Results for lattice parameter b and formation energy of crystals of space group Amm2 that contain rhenium

The lattice parameter b and formation energy of 7 crystals of space group Amm2 that contain rhenium were calculated with MACE-MPA-0 by means of MACE 0.3.16. The values are reported in the table below.

| crystal | b (Å) | formation energy (eV/atom) |
|---|---|---|
| Y2Re4SiGeC2 | 3.8842 | -0.420 |
| Mn3Al2Re | 4.0722 | -0.262 |
| MnAl2Re3 | 4.1426 | -0.252 |
| TaReW | 4.5073 | -0.137 |
| Fe3Ni2Re3 | 5.2422 | 0.043 |
| Fe3Pd2Re3 | 5.3944 | 0.122 |
| Fe3Pt2Re3 | 5.4248 | -0.067 |

As a rule, though not without exceptions, the crystals with the larger lattice parameters b are also those with the higher formation energies. The tendency does not hold for Fe3Pt2Re3 and Fe3Ni2Re3. Here Fe3Pt2Re3 has the larger lattice parameter b (5.4248 Å, against 5.2422 Å for Fe3Ni2Re3), but its formation energy, -0.067 eV/atom, is lower than the 0.043 eV/atom found for Fe3Ni2Re3. The values of the formation energy extend from -0.420 eV/atom, obtained for Y2Re4SiGeC2, up to 0.122 eV/atom, obtained for Fe3Pd2Re3. When one element is exchanged for its heavier homologue down the group, as in Fe3Ni2Re3 0.043 eV/atom, Fe3Pd2Re3 0.122 eV/atom, Fe3Pt2Re3 -0.067 eV/atom, the formation energy does not change in a single direction.